## Table of mean nearest-neighbour distance, elastic constant C44 and shear modulus: crystals that contain thallium

For 12 crystals that contain thallium, the table shows mean nearest-neighbour distance, elastic constant C44 and shear modulus. These are results of PBE calculations run in VASP 6.6.1.

| crystal | mean nearest-neighbour distance (Å) | C44 (GPa) | shear modulus (GPa) |
|---|---|---|---|
| Tl2WCl6 (Fm-3m) | 2.6386 | 7.0 | 5 |
| NaTl2 (P6/mmm) | 3.2764 | 3.6 | 4 |
| TiTl2F6 (P-3m1) | 2.1505 | 5.0 | 6 |
| K2InTl (F-43m) | 3.5547 | 6.0 | 6 |
| Tl3BrCl2 (P-6m2) | 3.2860 | 7.4 | 5 |
| ScTlTe2 (R-3m) | 3.0888 | 24.7 | 20 |
| Li2TlAg (Heusler) | 2.8632 | 29.4 | 16 |
| Sc3TlC (Pm-3m) | 2.4668 | 78.8 | 82 |
| LuTl3 (Cu3Au type) | 3.3629 | 16.7 | 12 |
| TlI (CsCl type) | 3.7114 | 4.5 | 7 |
| TlMo3N (Pm-3m) | 2.2734 | 96.7 | 119 |
| TlSbTe2 (R-3m) | 3.1952 | 24.5 | 18 |

A higher elastic constant C44 tends to go with a higher shear modulus, though not in every case. Tl3BrCl2 and TlI are an exception. The elastic constant C44 of Tl3BrCl2, 7.4 GPa, exceeds that of TlI, 4.5 GPa, yet the shear modulus of Tl3BrCl2 is lower: 5 GPa against 7 GPa. The same holds for Tl2WCl6 compared with TiTl2F6. The elastic constant C44 of Tl2WCl6, 7.0 GPa, is higher than the 5.0 GPa of TiTl2F6, yet its shear modulus, 5 GPa, is lower than 6 GPa.